# Results for crystals of space group P-4m2 that contain sulfur: density, volume per atom, band gap and formation energy

This table gives calculated values of the density, volume per atom, band gap and formation energy for 8 crystals of space group P-4m2 that contain sulfur. All values come from r2SCAN calculations run in VASP 6.6.1.

```
crystal,density (g/cm³),volume per atom (Å³),band gap (eV),formation energy (eV/atom)
Al2CS,2.68,15.16,0.8,-0.7129
AgGaS2,4.69,21.41,1.1,-0.6067
CuInS2,4.75,21.21,0.3,-0.6474
WSnS4,5.76,20.71,0.0,-0.5667
CdZnS2,4.49,22.39,1.9,-0.8704
ZnCuS2,4.36,18.39,0.0,-0.5788
HgPbS2,6.40,30.63,0.7,-0.2836
MgHgS2,4.95,24.25,1.5,-0.9179
```

Crystals with a higher formation energy tend to have a smaller band gap. Not every pair fits. Take HgPbS2 (formation energy −0.2836 eV/atom, band gap 0.7 eV) and ZnCuS2 (formation energy −0.5788 eV/atom, band gap 0.0 eV): HgPbS2 has the higher formation energy, yet its band gap is larger.